We consider 9 crystals of space group I-4m2. Their effective hole mass and band gap, given in the table, are results of LDA calculations carried out in FLEUR. All structures entered the calculations in the form obtained from an earlier relaxation with PBEsol. It should be kept in mind that the mean atomic mass follows from the formula alone and is not a computed result.

| crystal | hole mass (mₑ) | band gap (eV) | mean atomic mass (u) |
|---|---|---|---|
| LuTaO4 | 2.5 | 2.530 | 69.99 |
| Al2GaSbAs2 | 0.1 | 0.766 | 65.88 |
| AlIn2AsP2 | 0.1 | 0.732 | 65.58 |
| Ga2InN3 | 0.2 | 0.703 | 49.38 |
| ScTaO4 | 1.8 | 2.654 | 48.32 |
| Sc2AlInN4 | 0.7 | 1.315 | 35.97 |
| Al2InN3 | 0.5 | 1.768 | 35.13 |
| Al2GaN3 | 0.6 | 3.185 | 27.62 |
| GaB2PN2 | 0.3 | 0.831 | 25.06 |

In most cases, the crystals whose band gap is larger are also those whose effective hole mass is larger. One exception is Al2GaN3. Its band gap of 3.185 eV exceeds the 2.530 eV of LuTaO4, while its effective hole mass, at 0.6 mₑ, is smaller than that of LuTaO4, at 2.5 mₑ. Grouping the table, we obtain a mean effective hole mass of 0.3 mₑ for the 4 crystals that contain gallium and of 1.1 mₑ for all others.